We calculate the defect formation energy and maximum gap near the Fermi level of 10 lithium interstitials with r2SCAN in VASP 6.6.1, and the following table reports the results.

```json
[
  {"crystal": "MnNiHO3", "crystal structure": "Cmc2_1", "defect": "Li interstitial, cell of 25 atoms", "defect formation energy (eV)": -0.44, "max. gap near the Fermi level (eV)": 1.1},
  {"crystal": "ZnO", "crystal structure": "P4_2/mnm", "defect": "Li interstitial, cell of 33 atoms", "defect formation energy (eV)": -0.43, "max. gap near the Fermi level (eV)": 1.2},
  {"crystal": "Al2AsP", "crystal structure": "R3m", "defect": "Li interstitial, cell of 29 atoms", "defect formation energy (eV)": 0.44, "max. gap near the Fermi level (eV)": 1.7},
  {"crystal": "Ga2AsP", "crystal structure": "R3m", "defect": "Li interstitial, cell of 29 atoms", "defect formation energy (eV)": 0.65, "max. gap near the Fermi level (eV)": 1.5},
  {"crystal": "Zr3N4", "crystal structure": "I-43d", "defect": "Li interstitial, cell of 29 atoms", "defect formation energy (eV)": 0.93, "max. gap near the Fermi level (eV)": 1.7},
  {"crystal": "Na2LiRh3O6", "crystal structure": "C2/m", "defect": "Li interstitial, cell of 37 atoms", "defect formation energy (eV)": 0.98, "max. gap near the Fermi level (eV)": 1.7},
  {"crystal": "LiMgAs", "crystal structure": "half-Heusler", "defect": "Li interstitial, cell of 25 atoms", "defect formation energy (eV)": 1.01, "max. gap near the Fermi level (eV)": 1.6},
  {"crystal": "InAlN2", "crystal structure": "P3m1", "defect": "Li interstitial, cell of 37 atoms", "defect formation energy (eV)": 1.28, "max. gap near the Fermi level (eV)": 1.4},
  {"crystal": "SiO2", "crystal structure": "P4_12_12", "defect": "Li interstitial, cell of 25 atoms", "defect formation energy (eV)": 1.64, "max. gap near the Fermi level (eV)": 6.0},
  {"crystal": "ZnAl2O4", "crystal structure": "spinel", "defect": "Li interstitial, cell of 29 atoms", "defect formation energy (eV)": 3.32, "max. gap near the Fermi level (eV)": 4.7}
]
```

The defect formation energy spans a range from -0.44 eV for the Li interstitial in MnNiHO3 to 3.32 eV for the Li interstitial in ZnAl2O4. On the whole, the defect formation energy grows with the maximum gap near the Fermi level, although the trend admits exceptions. One exception concerns the Li interstitial in Al2AsP and the Li interstitial in InAlN2: the Li interstitial in Al2AsP has the larger maximum gap near the Fermi level, 1.7 eV compared with 1.4 eV, but its defect formation energy, 0.44 eV, is lower than the 1.28 eV of the Li interstitial in InAlN2. The Li interstitial in Zr3N4 and the Li interstitial in LiMgAs form a further exception. The Li interstitial in Zr3N4 has the larger maximum gap near the Fermi level (1.7 eV against 1.6 eV), but its defect formation energy of 0.93 eV is lower than the 1.01 eV of the Li interstitial in LiMgAs. A mean defect formation energy of 1.68 eV characterizes the 3 crystals that contain aluminium, compared with 0.62 eV for the others.